The entries in the table are the minimum optical phonon frequency, volume per atom and maximum zone-centre phonon frequency without LO shift of 6 crystals that contain boron, computed with revPBE+D3(BJ) in CP2K. No calculation enters the mean atomic mass. It follows from the formula of each crystal.

| crystal | structure | min. optical phonon at Γ (cm⁻¹) | volume per atom (Å³) | max. phonon at Γ, no LO shift (cm⁻¹) | mean atomic mass (u) |
|---|---|---|---|---|---|
| Al3B2As3P2 | Imm2 | 66 | 17.482 | 652.61 | 38.93 |
| LiBSe2 | P3m1 | 47 | 17.286 | 802.95 | 43.92 |
| BAs | wurtzite | 134 | 13.249 | 726.57 | 42.87 |
| BP | wurtzite | 218 | 11.098 | 846.54 | 20.89 |
| BaB6 | Pm-3m | 200 | 10.839 | 1162.26 | 28.88 |
| BN | wurtzite | 480 | 5.816 | 1134.25 | 12.41 |

The maximum zone-centre phonon frequency without LO shift ranges from 652.61 cm⁻¹ for Al3B2As3P2 to 1162.26 cm⁻¹ for BaB6. Crystals with a larger volume per atom tend to have a lower maximum zone-centre phonon frequency without LO shift, although the trend is not without exceptions. An exception is found in LiBSe2 and BAs, where the crystal with the larger volume per atom, LiBSe2 (17.286 Å³ against 13.249 Å³), has the higher maximum zone-centre phonon frequency without LO shift, 802.95 cm⁻¹ against 726.57 cm⁻¹.